### Calculated values of Young's modulus and Poisson's ratio for crystals that contain iridium

Using UPET 0.3.1, we computed the Young's modulus and Poisson's ratio of 10 crystals that contain iridium at the PET-OMAD-S level. The results are listed in the table. Unlike the other columns, the mean atomic mass does not result from the calculations and is obtained from the formula alone.

```
crystal,structure,Young's modulus (GPa),mean atomic mass (u),Poisson's ratio
Al3Ir,P-6m2,97.13,68.29,0.3577
GaIr2Sn,P-6m2,108.09,143.22,0.3908
IrGe,Pnma,170.43,132.43,0.3448
CaZrIr4,F-43m,234.37,150.03,0.3264
Ti2Zn5Ir,I4/mmm,117.22,76.86,0.3566
PdIr,Pmmm,320.79,149.32,0.2970
Al2Ir,P4/mmm,194.67,82.06,0.2831
Al3CoIr2,P-3m1,259.01,87.39,0.2960
AgIrRu2,Pmmm,303.68,125.56,0.2793
Sc2Ir,I4/mcm,93.27,94.04,0.3507
```

- The highest Poisson's ratio in the table belongs to GaIr2Sn (0.3908) and the lowest Poisson's ratio to AgIrRu2 (0.2793).
- The Poisson's ratio and the Young's modulus are inversely correlated: where the Poisson's ratio is higher, the Young's modulus is usually lower.
- For GaIr2Sn and Sc2Ir the trend is reversed: GaIr2Sn has the higher Poisson's ratio of the two (0.3908 against 0.3507), while its Young's modulus is higher (108.09 GPa against 93.27 GPa).
- A comparison of Al2Ir and AgIrRu2 reveals a clear difference in Young's modulus (194.67 GPa and 303.68 GPa) despite nearly equal values of the Poisson's ratio (0.2831 and 0.2793).